## Table of volume per atom and density of states near the Fermi level for crystals that contain tin

The table lists the volume per atom and density of states near the Fermi level of 9 crystals that contain tin, all calculated with PBEsol in VASP 6.6.1.

```
crystal     structure  volume per atom (Å³)  DOS within 0.2 eV of the Fermi level (states/eV per atom)
InCuSn           P4mm                20.350                                                       0.41
CdGe2SnSb4         Cm                29.859                                                       0.40
MgSnP2C2         Pmm2                18.815                                                       0.32
Al2SnPbO6       Fm-3m                10.428                                                       0.46
GeSnSb2         I-42d                25.522                                                       0.52
MoSnO4           Cmmm                11.838                                                       0.33
SnS          P4_2/mmc                25.497                                                       0.49
Mn3Sn2IN          R3m                16.064                                                       0.55
In3Cu3Sn2        Pmm2                20.426                                                       0.38
```

The density of states near the Fermi level is highest for Mn3Sn2IN and lowest for MgSnP2C2: 0.55 states/eV per atom against 0.32 states/eV per atom. We see no clear link between the density of states near the Fermi level and the volume per atom here.